Calculated with PBEsol in Quantum ESPRESSO, the effective electron mass and minimum direct gap of 9 crystals that contain calcium are listed here. The crystal structures were relaxed beforehand with PBE. The mean atomic masses are fixed by the formulas and were not calculated.

| crystal | structure | electron mass (mₑ) | mean atomic mass (u) | minimum direct gap (eV) |
|---|---|---|---|---|
| CaSc2HfO6 | R3 | 2.27 | 40.45 | 4.5 |
| CaCN2 | R-3m | 0.61 | 20.03 | 4.3 |
| SrCaZr2O6 | P4/mmm | 0.50 | 40.61 | 3.6 |
| Sr2CaMoO6 | Fm-3m | 0.85 | 40.73 | 2.1 |
| CaCdAsI | Pmm2 | 0.22 | 88.58 | 1.4 |
| CaMgAsI | Pmm2 | 0.20 | 66.55 | 1.3 |
| CaMgZnN2 | P2/c | 0.17 | 31.56 | 1.2 |
| CaZn2TeS2 | Imm2 | 0.19 | 60.43 | 0.7 |
| CaSc2CO2 | I4/mmm | 0.26 | 29.00 | 0.6 |

Of all entries, CaSc2HfO6 has the largest effective electron mass (2.27 mₑ) and CaMgZnN2 the smallest (0.17 mₑ). Where the minimum direct gap is larger, the effective electron mass is mostly larger too.

The tendency fails for CaMgAsI and CaSc2CO2: minimum direct gap 1.3 eV against 0.6 eV, effective electron mass 0.20 mₑ against 0.26 mₑ. The crystal with the larger minimum direct gap, CaMgAsI, has the smaller effective electron mass. Averaged over the 4 crystals that contain oxygen, the effective electron mass is 0.97 mₑ, against 0.28 mₑ for the rest.